**Table of density and volume per atom for crystals that contain ruthenium**

We calculated the density and volume per atom of 11 crystals that contain ruthenium with PET-OMat-S, using UPET. The table collects the results. The column with the mean atomic mass needs no calculation. The formula fixes it.

```
crystal     structure  mean atomic mass (u)  density (g/cm³)  volume per atom (Å³)
Ru5Mo3            R32                  99.2           11.158                  14.8
VRu4Ge            P-6                  88.0           10.044                  14.5
PtRu4           P-3m1                 119.9           14.066                  14.2
CoNi2RuSi8       Cmmm                  41.8            5.085                  13.7
Ru4C            Pm-3m                  83.3           10.818                  12.8
RuAsN          Pmn2_1                  63.3            8.244                  12.8
SrRuO3           Pnma                  47.3            6.319                  12.4
CoNi8Ru3         Pmmm                  69.3            9.864                  11.7
HfNbRuN3         P3m1                  69.1           10.624                  10.8
Fe7Ru           P-6m2                  61.5            9.463                  10.8
HfRu2N3         P-3m1                  70.4           11.358                  10.3
```

The density ranges from 5.085 g/cm³ for CoNi2RuSi8 up to 14.066 g/cm³ for PtRu4. Crystals with a higher mean atomic mass mostly have a higher density too. Compare VRu4Ge and HfRu2N3. The mean atomic mass of VRu4Ge is higher, 88.0 u against 70.4 u, but its density is lower: 10.044 g/cm³ against 11.358 g/cm³. Compared with HfRu2N3, VRu4Ge has heavier atoms and still the lower density. That follows from the room its atoms take up, 14.5 Å³ against 10.3 Å³, since density is mean atomic mass divided by volume per atom.